The density of states near the Fermi level and work function below are computed values. We got them with LDA in SIESTA 5.4.2, for 15 films with (010) faces. One thing to know: the crystal structures came from an earlier relaxation with PBEsol.

```
crystal          crystal structure                    film  DOS within 0.2 eV of the Fermi level (states/eV per atom)  work function (eV)
CrSb2(010)                    Pnnm                   6.8 Å                                                      0.715               4.715
W2Si3Ge(010)                  Amm2                   9.1 Å                                                      0.525               4.509
TiVS2(010)                  Pmc2_1                   5.8 Å                                                      0.849               2.430
PtIrSi2(010)                P2_1/m                   5.3 Å                                                      0.431               4.916
NbMnP(010)                    Pnma                   7.1 Å                                                      0.947               4.244
Ag3O4(010)                  P2_1/c                   4.6 Å                                                      0.924               6.722
Fe2CoNi3B6(010)                  –  9 Å, Co at the surface                                                      0.496               5.302
Pd7Se2(010)                 P2_1/c                   8.0 Å                                                      0.682               5.240
Ta2WMo2(010)                  Fmmm                   9.1 Å                                                      0.797               4.569
SiGeP2(010)                     Cm                   5.2 Å                                                      0.489               5.134
Co2SbAs(010)                    Cm                  11.0 Å                                                      0.755               4.991
Zr3CN2(010)                   Immm                   6.9 Å                                                      0.296               2.787
WMoSi3Ge(010)                 Amm2                   6.9 Å                                                      0.656               4.394
ScVSi2(010)                 Pmc2_1                  10.1 Å                                                      0.812               3.422
PdPtSiGe(010)               P2_1/m                   5.4 Å                                                      0.452               4.789
```

Compare the density of states near the Fermi level with the work function. There's no clear pattern in this table.